For 11 crystals that contain titanium, the table gives the density, volume per atom and band gap as calculated with LDA+U in SIESTA.

| crystal | structure | density (g/cm³) | volume per atom (Å³) | band gap (eV) |
|---|---|---|---|---|
| HfTiPb2O6 | P4mm | 9.5 | 12.90 | 2.0 |
| ZrTi2Pb3O9 | P4mm | 8.3 | 12.74 | 1.9 |
| TiGeSn2O8 | P-1 | 6.1 | 10.96 | 2.0 |
| Zr2HfTiO8 | C222 | 5.6 | 13.20 | 3.2 |
| TiZnO3 | R-3 | 5.3 | 10.07 | 3.3 |
| SrCaTiSnO6 | Pmmm | 5.3 | 12.26 | 2.9 |
| Ti3SnO8 | Immm | 5.0 | 10.83 | 1.9 |
| ZrTi3O8 | Immm | 4.6 | 10.86 | 2.2 |
| HfTiO4 | P2_1/m | 4.4 | 18.27 | 3.8 |
| MgTiO3 | R3c | 4.0 | 10.05 | 3.5 |
| TiGeO4 | P6_3mc | 2.2 | 22.73 | 4.3 |

- The 3 crystals that contain tin have a mean band gap of 2.3 eV, the others one of 3.0 eV.
- In most cases, a crystal with a larger band gap has a lower density.
- Not all crystals follow this. Zr2HfTiO8 has a larger band gap than Ti3SnO8 (3.2 eV against 1.9 eV) but a higher density (5.6 g/cm³ against 5.0 g/cm³).

Whether every one of these crystals can actually be made is not settled by such calculations. Some exist only on paper.